## Maximum zone-centre phonon frequency without LO shift and density of crystals of two elements from calculation

We calculated the maximum zone-centre phonon frequency without LO shift and density of 9 crystals of two elements with Tersoff in LAMMPS. The results are collected in the table.

```
crystal	structure	max. phonon at Γ, no LO shift (cm⁻¹)	density (g/cm³)
SiGe	Pm	503.45	3.931
Si7Ge	Cmm2	568.30	2.586
Si3Ge5	P-43m	438.71	4.299
Si3Ge	C2/m	529.39	3.156
SiC2	P3m1	1342.94	3.176
SiO2	P6_322	1238.55	2.015
Si5Ge7	Cm	504.43	4.178
Si3C	P-4m2	870.47	2.788
SiGe	P1	474.67	4.289
```

The highest maximum zone-centre phonon frequency without LO shift belongs to SiC2 (1342.94 cm⁻¹). The lowest belongs to Si3Ge5 (438.71 cm⁻¹). As a tendency, the maximum zone-centre phonon frequency without LO shift is lower for the crystals with a higher density. The tendency fails for SiC2 and Si7Ge. Although SiC2 has the higher density, 3.176 g/cm³ against 2.586 g/cm³, its maximum zone-centre phonon frequency without LO shift of 1342.94 cm⁻¹ is higher than the 568.30 cm⁻¹ of Si7Ge. The mean maximum zone-centre phonon frequency without LO shift is 503.16 cm⁻¹ for the 6 crystals that contain germanium and 1150.65 cm⁻¹ for all others. For Si3Ge and SiC2, the density is 3.156 g/cm³ and 3.176 g/cm³, nearly the same, whereas the maximum zone-centre phonon frequency without LO shift is 529.39 cm⁻¹ and 1342.94 cm⁻¹.